Table of mean nearest-neighbour distance and formation energy, calculated with SevenNet-0 in SevenNet 0.13.0, covering 17 crystals of four elements.

| crystal | structure | mean nearest-neighbour distance (Å) | formation energy (eV/atom) |
|---|---|---|---|
| CsK3Ag2Bi2 | Pm | 3.2797 | −0.350 |
| SrMnCuAs2 | I-4m2 | 2.6600 | −0.565 |
| Zr2TiNbSi4 | Pm | 2.5520 | −0.828 |
| GeSnPb4C2 | P3m1 | 2.5209 | 0.939 |
| NiPt5Si5Ge | Pm | 2.4290 | −0.515 |
| ScBi3Se2O4 | Amm2 | 2.3999 | −1.481 |
| KNbCuN2 | P-4m2 | 2.2412 | −0.294 |
| Sr2ZrPbO6 | P4/mbm | 2.2351 | −2.492 |
| BaCaHf2O6 | Amm2 | 2.1614 | −3.371 |
| ZrHfTa2O8 | Pm | 2.0539 | −2.946 |
| SrCaTi2O6 | Imm2 | 2.0332 | −3.173 |
| Pr2TiAlO6 | R-3 | 2.0261 | −3.199 |
| Mg2CuGeO4 | Cm | 1.9898 | −1.712 |
| Sc2AlGaO6 | R3 | 1.9515 | −2.981 |
| Zn4SiSnO8 | C2/m | 1.9242 | −1.709 |
| LuMgAlO4 | I4mm | 1.8706 | −2.438 |
| ZrHfSi2O8 | I-4 | 1.7473 | −3.102 |

The formation energy broadly follows the mean nearest-neighbour distance: a larger mean nearest-neighbour distance usually comes with a higher formation energy. BaCaHf2O6 goes against this: its mean nearest-neighbour distance is larger than that of LuMgAlO4 (2.1614 Å against 1.8706 Å), yet its formation energy of −3.371 eV/atom is lower than the −2.438 eV/atom of LuMgAlO4. Range of formation energy: from −3.371 eV/atom for BaCaHf2O6 up to 0.939 eV/atom for GeSnPb4C2.